## Table of maximum shift of a host atom, defect formation energy and density of states near the Fermi level for point defects in crystals that contain titanium

The table lists the maximum shift of a host atom, defect formation energy and density of states near the Fermi level of 14 point defects in crystals that contain titanium, calculated with PBE in VASP.

| crystal | crystal structure | defect | max. shift of a host atom (Å) | defect formation energy (eV) | DOS within 0.4 eV of the Fermi level (states/eV per atom) |
|---|---|---|---|---|---|
| TiTaSi2 | R-3m | Ti interstitial, cell of 29 atoms | 1.10 | 0.513 | 0.6 |
| ZrTiSi4 | F222 | Si vacancy (next to 9 Si, 3 Ti and 2 Zr), cell of 35 atoms | 0.93 | 2.139 | 0.5 |
| HfTiSi4 | Amm2 | Si vacancy (site 1 of 4), cell of 29 atoms | 0.26 | 0.733 | 0.3 |
| Zr3TiN4 | Pmmm | Ti vacancy, cell of 31 atoms | 0.14 | 2.690 | 0.4 |
| Ti2Ta2NbC5 | C2/m | C vacancy (next to 1 Nb, 2 Ta and 3 Ti), cell of 29 atoms | 0.12 | 0.399 | 0.3 |
| HfTiN2 | Cm | Ti vacancy (site 1 of 3), cell of 23 atoms | 0.11 | 2.455 | 0.3 |
| ZrTi2N3 | P-3m1 | Zr vacancy, cell of 23 atoms | 0.10 | 2.640 | 0.4 |
| Ti2InC | P6_3/mmc | C vacancy, cell of 31 atoms | 0.08 | 3.285 | 0.5 |
| ZrHfTiN3 | P3m1 | N vacancy (next to 3 Hf and 3 Ti), cell of 23 atoms | 0.08 | 2.963 | 0.4 |
| TiTa2C3 | P-3m1 | Ta vacancy, cell of 23 atoms | 0.07 | 5.200 | 0.3 |
| HfTi2N3 | P-3m1 | Hf-on-Ti antisite, cell of 24 atoms | 0.05 | 0.035 | 0.4 |
| Ti | fcc | N interstitial, cell of 28 atoms | 0.05 | -3.826 | 1.6 |
| Ti3Pt | Pm-3n | Pt-on-Ti antisite, cell of 32 atoms | 0.05 | 1.229 | 1.1 |
| TiAlC2 | R-3m | Ti-on-Al antisite, cell of 28 atoms | 0.03 | -2.524 | 0.4 |

- Of all entries, the Ti interstitial in TiTaSi2 has the largest maximum shift of a host atom (1.10 Å) and the Ti-on-Al antisite in TiAlC2 the smallest maximum shift of a host atom (0.03 Å).
- In this table the maximum shift of a host atom and the defect formation energy show no clear relation.
- The mean maximum shift of a host atom is 0.76 Å among the 3 crystals that contain silicon and 0.08 Å among the rest.